## Crystals of three elements: minimum optical phonon frequency, mean nearest-neighbour distance, maximum zone-centre phonon frequency without LO shift and formation energy

The following values of minimum optical phonon frequency, mean nearest-neighbour distance, maximum zone-centre phonon frequency without LO shift and formation energy were calculated for 10 crystals of three elements with PET-OMat-S, using UPET 0.3.1.

| crystal | min. optical phonon at Γ (cm⁻¹) | mean nearest-neighbour distance (Å) | max. phonon at Γ, no LO shift (cm⁻¹) | formation energy (eV/atom) |
|---|---|---|---|---|
| Sn2Bi2Se5 (Cm) | 27.84 | 2.831 | 151.50 | -0.376 |
| ScMn2Sb2 (P-3m1) | 66.20 | 2.742 | 208.29 | -0.155 |
| Cu5AuSn6 (P-3m1) | 39.86 | 2.646 | 218.26 | -0.056 |
| La3InSi (Pm-3m) | 19.08 | 3.090 | 269.67 | -0.261 |
| Ti3Co4Cu (R-3m) | 120.33 | 2.468 | 288.08 | -0.338 |
| YZn4Al8 (I4/mmm) | 38.26 | 2.692 | 296.27 | -0.098 |
| Ti2AlRh (P4/mmm) | 151.73 | 2.724 | 306.09 | -0.530 |
| ZrTi3Si4 (Pmm2) | 60.87 | 2.627 | 386.14 | -0.525 |
| MnWC2 (Amm2) | -80.56 | 1.810 | 896.72 | 0.657 |
| Na2LiH6 (P-62m) | -2745.08 | 1.736 | 1943.51 | 0.354 |

In most cases, a higher formation energy goes with a lower minimum optical phonon frequency. The tendency does not hold for ScMn2Sb2 and Sn2Bi2Se5. Although ScMn2Sb2 has the higher formation energy, -0.155 eV/atom compared with -0.376 eV/atom, its minimum optical phonon frequency of 66.20 cm⁻¹ is higher than the 27.84 cm⁻¹ of Sn2Bi2Se5. The highest formation energy in the table belongs to MnWC2, at 0.657 eV/atom. The lowest formation energy belongs to Ti2AlRh, at -0.530 eV/atom. Imaginary phonon frequencies appear in the table as negative values. Their presence means that the structure is not stable in this form.